### Data for crystals that contain magnesium: elastic constant C11 and minimum optical phonon frequency

Values of elastic constant C11 and minimum optical phonon frequency are given for 6 crystals that contain magnesium. They were obtained from HSE06 calculations run in VASP.

| crystal | structure | C11 (GPa) | min. optical phonon at Γ (cm⁻¹) |
|---|---|---|---|
| MgZrAlIr | F-43m | 205.8 | 153 |
| CaMg2AsP | P3m1 | 118.1 | 137 |
| MgZrInIr | F-43m | 178.0 | 131 |
| MgZrTlIr | F-43m | 157.2 | 119 |
| SrMg2AsP | P3m1 | 110.9 | 115 |
| Mg2AlAgSe4 | I-42m | 69.6 | 50 |

The table shows a broad positive relation between minimum optical phonon frequency and elastic constant C11: a higher minimum optical phonon frequency usually accompanies a higher elastic constant C11. Counter to this, CaMg2AsP combines a higher minimum optical phonon frequency than MgZrInIr (137 cm⁻¹ against 131 cm⁻¹) with a lower elastic constant C11 (118.1 GPa against 178.0 GPa). Within the table, the 3 crystals that contain zirconium show a mean elastic constant C11 of 180.3 GPa, compared with 99.5 GPa for those that do not.